# Density and lattice parameter a of crystals of space group R-3m that contain tin

For 7 crystals of space group R-3m that contain tin, the density and lattice parameter a were obtained from SCAN calculations carried out with VASP 6.6.1, and the results are collected in the following table. Mean atomic masses are fixed by the chemical formula and therefore require no calculation.

```
crystal     density (g/cm³)  mean atomic mass (u)   a (Å)
SiSn                    4.5                 73.40  4.1811
Ge2Sn2Se3S              5.7                 81.46  4.0603
PbSnS2                  6.4                 97.51  4.1546
Sn2TeS                  5.9                 99.27  4.3001
Sn2TeSe                 6.3                111.00  4.3685
SnPbSe2                 7.2                120.96  4.2984
SnPbTe2                 7.3                145.28  4.5395
```

The lattice parameter a ranges from 4.0603 Å for Ge2Sn2Se3S to 4.5395 Å for SnPbTe2. A higher mean atomic mass is usually accompanied by a larger lattice parameter a in this table. Not every pair follows the trend. Ge2Sn2Se3S, whose mean atomic mass is higher than that of SiSn (81.46 u versus 73.40 u), has a lattice parameter a of 4.0603 Å, which is smaller than the 4.1811 Å found for SiSn.